Crystals that contain magnesium: density and elastic constant C11

For this part of the report we calculated the density and elastic constant C11 of 10 crystals that contain magnesium using PET-MAD-S 1.6 in UPET, and the results are collected in the table.

```
crystal         structure  density (g/cm³)  C11 (GPa)
MgCdAuSn            F-43m            8.840      32.62
Mg2AuSn             F-43m            7.348      14.46
MgHgTeSe             P3m1            5.681      55.76
MgZnCd2Te4          P-4m2            5.184      63.78
Mg3Cd3Te5Se          P3m1            4.675      52.54
CaMg2Pb            P4/mmm            4.423      26.45
Mg2Sb        antifluorite            3.524      42.93
MgSiO3               R-3c            3.183     266.15
Mg6As3P              R-3m            2.913     103.90
Na2MgF4            I4/mmm            2.798     132.55
```

When we compare the density with the elastic constant C11, we see that a higher density usually comes with a lower elastic constant C11. This does not hold for MgHgTeSe and CaMg2Pb, though: the density of MgHgTeSe is higher (5.681 g/cm³ compared with 4.423 g/cm³), yet its elastic constant C11 is higher than that of CaMg2Pb (55.76 GPa compared with 26.45 GPa). MgCdAuSn comes out with the highest density in the table, 8.840 g/cm³, while Na2MgF4 has the lowest, 2.798 g/cm³.